Mean nearest-neighbour distance and birefringence of crystals of space group P4/nmm

For 6 crystals of space group P4/nmm we have calculated the mean nearest-neighbour distance and birefringence with PBE, using VASP 6.6.1, and the results are collected in the following table.

```
crystal  mean nearest-neighbour distance (Å)  birefringence, extraordinary less ordinary index
CsNaSe                                  3.25                                             -0.02
BaHCl                                   2.86                                             -0.02
BaBrF                                   2.94                                             -0.03
YClO                                    2.53                                             -0.07
LiLaSO                                  2.41                                             -0.08
LuClO                                   2.47                                             -0.22
```

We can see a general tendency here: where the mean nearest-neighbour distance is larger, the birefringence is mostly higher as well. The tendency does not hold for BaBrF and BaHCl. With a larger mean nearest-neighbour distance (2.94 Å against 2.86 Å), BaBrF still has a lower birefringence (-0.03 against -0.02). In the table, CsNaSe has the largest mean nearest-neighbour distance and LiLaSO the smallest, with values of 3.25 Å and 2.41 Å respectively.